## Calculated defect formation energy and gap between filled and empty levels for point defects in crystals that contain oxygen

The defect formation energy and gap between filled and empty levels of 10 point defects in crystals that contain oxygen were computed in VASP at the PBEsol level and are listed here.

```
crystal     crystal structure                                             defect  defect formation energy (eV)  gap between filled and empty levels (eV)
LaYAl2O6                  R32                 Y-on-La antisite, cell of 40 atoms                         0.034                                       4.7
Sc2GaInO6                  R3  In-on-Sc antisite (site 1 of 2), cell of 40 atoms                         4.911                                       3.1
Mg3Zn5O8                 P3m1  Zn-on-Mg antisite (site 2 of 3), cell of 48 atoms                         2.404                                       1.2
YNbO4                    P2/c          O vacancy (3-fold site), cell of 23 atoms                         6.375                                       0.6
CaCdBi4O12                 Pm          O vacancy (site 6 of 8), cell of 35 atoms                         1.117                                       0.5
SrBi2O6                 P-31m                   H interstitial, cell of 28 atoms                        −1.007                                       0.0
SiO2                 P4_2/mnm                  Li interstitial, cell of 25 atoms                         4.767                                       0.0
Be5SO4                    R3m         Be vacancy (site 1 of 5), cell of 39 atoms                         3.681                                       0.0
MgZnO2                     C2         Mg vacancy (site 2 of 3), cell of 35 atoms                         8.239                                       0.0
Ca3SnO                  Pm-3m                       Ca vacancy, cell of 34 atoms                         2.323                                       0.0
```

At 8.239 eV, the defect formation energy of the Mg vacancy in MgZnO2 is the highest in the set, and at −1.007 eV, that of the H interstitial in SrBi2O6 is the lowest. Across the table, the gap between filled and empty levels says little about the defect formation energy. The energies describe neutral defects, with atoms exchanged with the pure elements.